We calculated the maximum shift of a host atom, defect formation energy and outward shift of the neighbours of 13 yttrium vacancies using PET-OMAD-S as implemented in UPET, and the results are collected in the following table.

```json
[
  {"crystal": "YB6", "crystal structure": "Pm-3m", "defect": "Y vacancy, cell of 27 atoms", "max. shift of a host atom (Å)": 0.0, "defect formation energy (eV)": 3.33, "mean outward shift of neighbours (Å)": -0.01},
  {"crystal": "YC6", "crystal structure": "P6_3/mmc", "defect": "Y vacancy, cell of 41 atoms", "max. shift of a host atom (Å)": 0.0, "defect formation energy (eV)": 0.03, "mean outward shift of neighbours (Å)": -0.01},
  {"crystal": "YAs", "crystal structure": "rock salt", "defect": "Y vacancy, cell of 31 atoms", "max. shift of a host atom (Å)": 0.0, "defect formation energy (eV)": 6.11, "mean outward shift of neighbours (Å)": 0.00},
  {"crystal": "YIn3N4", "crystal structure": "Pm-3m", "defect": "Y vacancy, cell of 31 atoms", "max. shift of a host atom (Å)": 0.1, "defect formation energy (eV)": 9.57, "mean outward shift of neighbours (Å)": 0.06},
  {"crystal": "LaYB4C4", "crystal structure": "P4/m", "defect": "Y vacancy, cell of 39 atoms", "max. shift of a host atom (Å)": 0.1, "defect formation energy (eV)": 3.77, "mean outward shift of neighbours (Å)": 0.03},
  {"crystal": "YIn3", "crystal structure": "Cu3Au type", "defect": "Y vacancy, cell of 31 atoms", "max. shift of a host atom (Å)": 0.1, "defect formation energy (eV)": 0.40, "mean outward shift of neighbours (Å)": -0.09},
  {"crystal": "CaYPS", "crystal structure": "Pmmm", "defect": "Y vacancy, −1.6% biaxial strain in the (100) plane, cell of 31 atoms", "max. shift of a host atom (Å)": 0.1, "defect formation energy (eV)": 7.00, "mean outward shift of neighbours (Å)": 0.07},
  {"crystal": "Y8SbAs3Te4", "crystal structure": "R-3m", "defect": "Y vacancy (next to 3 As and 3 Te), cell of 31 atoms", "max. shift of a host atom (Å)": 0.1, "defect formation energy (eV)": 2.65, "mean outward shift of neighbours (Å)": -0.01},
  {"crystal": "Y2Sc3N5", "crystal structure": "R-3m", "defect": "Y vacancy, cell of 39 atoms", "max. shift of a host atom (Å)": 0.1, "defect formation energy (eV)": 8.55, "mean outward shift of neighbours (Å)": 0.13},
  {"crystal": "YSc2N3", "crystal structure": "P-3m1", "defect": "Y vacancy, cell of 35 atoms", "max. shift of a host atom (Å)": 0.2, "defect formation energy (eV)": 8.42, "mean outward shift of neighbours (Å)": 0.16},
  {"crystal": "YAl3", "crystal structure": "P6_3/mmc", "defect": "Y vacancy, cell of 23 atoms", "max. shift of a host atom (Å)": 0.2, "defect formation energy (eV)": 3.06, "mean outward shift of neighbours (Å)": -0.14},
  {"crystal": "Y2C2IBr", "crystal structure": "–", "defect": "Y vacancy (site 1 of 2), sheet, cell of 23 atoms", "max. shift of a host atom (Å)": 0.2, "defect formation energy (eV)": 4.66, "mean outward shift of neighbours (Å)": 0.16},
  {"crystal": "Y2Sc2Si3", "crystal structure": "P-6m2", "defect": "Y vacancy (3-fold site), cell of 27 atoms", "max. shift of a host atom (Å)": 0.3, "defect formation energy (eV)": 3.19, "mean outward shift of neighbours (Å)": -0.32}
]
```

- For the 3 crystals that contain nitrogen, the mean outward shift of the neighbours amounts to 0.12 Å, whereas the other crystals have a mean of -0.03 Å.
- A higher defect formation energy is mostly found in crystals whose outward shift of the neighbours is also larger.
- For the Y vacancy in YC6 and the Y vacancy in Y2Sc2Si3 the tendency does not hold. With -0.01 Å, the outward shift of the neighbours of the Y vacancy in YC6 is larger than the -0.32 Å of the Y vacancy in Y2Sc2Si3, yet its defect formation energy, 0.03 eV, is lower than 3.19 eV.

All defects are neutral, and their energies refer to atoms exchanged with the pure elements.